**Crystals of space group Amm2: minimum direct gaps**

For this exercise I calculated the minimum direct gaps of 11 crystals of space group Amm2 with HSE06@PBE, running GPAW 26.7.0, and collected the results in the table below. I took crystal structures that had already been relaxed with rev-vdW-DF2. I did not calculate the mean atomic mass. It comes directly from the chemical formula.

| crystal | mean atomic mass (u) | minimum direct gap (eV) |
|---|---|---|
| Pb2AsI | 154 | 0.7 |
| Tl2ICl | 143 | 2.1 |
| Pb8Se7S | 140 | 0.7 |
| Sn6SeS5 | 79 | 0.5 |
| Sn6SeO5 | 73 | 1.4 |
| MgSn3O4 | 56 | 3.0 |
| WMoO6 | 47 | 2.5 |
| InB2N3 | 30 | 1.5 |
| MoSiN2F4 | 29 | 3.8 |
| AlGa3B2N6 | 28 | 3.3 |
| AlB7N8 | 13 | 4.6 |

A higher mean atomic mass tends to come with a smaller minimum direct gap here, although the pattern is not strict. Compare Tl2ICl with Sn6SeS5: with mean atomic mass values of 143 u and 79 u, the mean atomic mass of Tl2ICl is higher. Its minimum direct gap, however, is larger, at 2.1 eV against 0.5 eV. Another pair that breaks the pattern is MgSn3O4 and InB2N3. Of the two, MgSn3O4 has the higher mean atomic mass (56 u against 30 u), but its minimum direct gap of 3.0 eV is larger than the 1.5 eV found for InB2N3. A mean minimum direct gap of 0.9 eV holds for the 3 crystals that contain selenium, and one of 2.7 eV for all others.